Crystals of space group C2: minimum direct gap, density and effective electron mass

Using the unnamed code with PBE+D3(BJ), the minimum direct gap, density and effective electron mass were calculated for 6 crystals of space group C2, and the results are collected below. Mean atomic mass is included as a quantity fixed by the formula, independent of the calculations.

| crystal | mean atomic mass (u) | minimum direct gap (eV) | density (g/cm³) | electron mass (mₑ) |
|---|---|---|---|---|
| Bi4S3O3 | 98.0 | 1.2 | 7.8 | 0.271 |
| As4S3O3 | 44.4 | 2.3 | 3.7 | 0.535 |
| Li3AlGa2S6 | 31.6 | 1.7 | 2.8 | 0.234 |
| KCuH2O2 | 22.8 | 2.4 | 2.7 | 0.875 |
| P4S3O3 | 26.8 | 2.3 | 2.4 | 0.629 |
| KLiH2O2 | 13.3 | 3.5 | 1.8 | 0.547 |

In general, the mean atomic mass is lower where the minimum direct gap is larger, although the trend is not strict. The tendency does not hold for As4S3O3 and Li3AlGa2S6. Although As4S3O3 has a larger minimum direct gap (2.3 eV, against 1.7 eV for Li3AlGa2S6), its mean atomic mass of 44.4 u is higher than the 31.6 u of Li3AlGa2S6. In terms of minimum direct gap, KLiH2O2 (3.5 eV) and Bi4S3O3 (1.2 eV) mark the two ends of the range. It should be borne in mind that such calculations do not show whether every crystal listed can be synthesised. Some are known only as computed structures.